Below are 10 crystals of two elements. Their band gap and effective electron mass come from calculations with r2SCAN in Quantum ESPRESSO 7.5. The structures used here come from an earlier relaxation with r2SCAN+D3(BJ).

| crystal | structure | band gap (eV) | electron mass (mₑ) |
|---|---|---|---|
| MoS2 | P6_3/mmc | 1.013 | 0.6 |
| WS2 | P6_3/mmc | 1.109 | 0.6 |
| SiH | P-3m1 | 2.191 | 0.3 |
| HfCl4 | P2/c | 4.166 | 2.9 |
| SiBr4 | P2_1/c | 4.501 | 0.7 |
| BeI2 | Ibam | 4.616 | 0.9 |
| HBr | Cmc2_1 | 5.128 | 0.4 |
| BeBr2 | Ibam | 5.850 | 0.5 |
| HCl | Cmc2_1 | 6.371 | 0.5 |
| BeCl2 | Ibam | 7.139 | 0.6 |

The band gap does not tell us much about the effective electron mass in this table. There is no clear pattern. The 3 crystals that contain chlorine have a mean band gap of 5.892 eV. For the rest, the mean is 3.487 eV. BeCl2 has the largest band gap in the table, at 7.139 eV. MoS2 has the smallest band gap, at 1.013 eV.